Calculated minimum direct gap and effective electron mass of crystals of three elements

The following table contains minimum direct gap and effective electron mass for 16 crystals of three elements. The values were calculated with VASP at the r2SCAN+rVV10 level. The geometries used here had been relaxed with PBEsol.

```
crystal	structure	minimum direct gap (eV)	electron mass (mₑ)
Sc3TaO7	C222_1	4.0	1.54
Li2GeS3	Cc	3.0	1.12
TaAl3O7	C222_1	3.5	1.04
ZrHf3O8	Amm2	5.0	0.90
SnC3O8	C2	3.5	0.70
HfGeO4	I-4m2	3.9	0.50
PbClF	P4/nmm	3.9	0.42
RbInH4	I-4m2	3.8	0.40
Ga2TeS2	I4_1md	2.5	0.39
CaLiP	P-62m	1.7	0.39
Si3SnO8	Immm	4.4	0.35
SnSiO4	P2_12_12	3.3	0.29
GeSn3O8	Immm	1.7	0.22
GeSn3O8	Cmmm	1.5	0.21
CdGeP2	I-42d	1.3	0.10
SnSO	P2_13	0.7	0.09
```

Where the minimum direct gap is larger, the effective electron mass is, as a rule, larger too. Against this trend, the effective electron mass of Si3SnO8 (0.35 mₑ) is smaller than that of Li2GeS3 (1.12 mₑ), even though the minimum direct gap of Si3SnO8 (4.4 eV) is larger than that of Li2GeS3 (3.0 eV). The largest minimum direct gap in the table is found for ZrHf3O8 (5.0 eV), the smallest for SnSO (0.7 eV).